Using CP2K at the optB88-vdW level, we have calculated the density, density of states near the Fermi level and formation energy of 10 crystals of three elements, and the table below sets them side by side.

```
crystal,structure,density (g/cm³),DOS within 0.2 eV of the Fermi level (states/eV per atom),formation energy (eV/atom)
Li2CuAs,P6_3/mmc,4.130,0.073,-0.5343
Si4GeC3,P-43m,3.548,0.104,0.1917
Al2TeSe2,R3m,4.635,0.197,-0.6936
ScBN2,Cmm2,2.609,0.218,-0.7118
TiAl6Mo,C2/m,4.093,0.234,-0.3733
Pd2SiGe,Pmma,8.221,0.239,-0.3008
HfSiGe,Fdd2,8.867,0.329,-0.3546
ZrNb2N3,P-3m1,7.856,0.452,-1.5042
ZrWSe4,P2/m,6.997,0.584,-0.7936
ZrMoC,I4_1md,7.434,0.594,-0.3681
```

In this table, the formation energy and the density of states near the Fermi level show no clear relation to each other. The formation energy ranges from -1.5042 eV/atom for ZrNb2N3 up to 0.1917 eV/atom for Si4GeC3. If we separate out the 3 crystals that contain germanium, their mean formation energy comes to -0.1546 eV/atom, compared with -0.7113 eV/atom for the others.